For 7 crystals of space group P-4m2, the following table gives the effective electron mass, effective hole mass and density as calculated with PBEsol in VASP 6.6.1.

| crystal | electron mass (mₑ) | hole mass (mₑ) | density (g/cm³) |
|---|---|---|---|
| MgMn3S4 | 1.76 | 2.056 | 3.3 |
| TiSiC2 | 0.50 | 1.176 | 3.6 |
| Ta2Fe2BiSb | 0.36 | 0.905 | 12.7 |
| MgZnO2 | 0.26 | 0.798 | 4.3 |
| MgCd3S4 | 0.16 | 0.384 | 4.2 |
| MgZn2Te3 | 0.11 | 0.281 | 5.0 |
| GaBAs2 | 0.24 | 0.159 | 5.4 |

MgMn3S4 has the largest effective hole mass in the table, 2.056 mₑ, and GaBAs2 has the smallest, 0.159 mₑ. On the whole, the effective hole mass rises with the effective electron mass, with some exceptions. An exception is GaBAs2: its effective electron mass of 0.24 mₑ is larger than that of MgCd3S4 (0.16 mₑ), while its effective hole mass of 0.159 mₑ is smaller than that of MgCd3S4 (0.384 mₑ).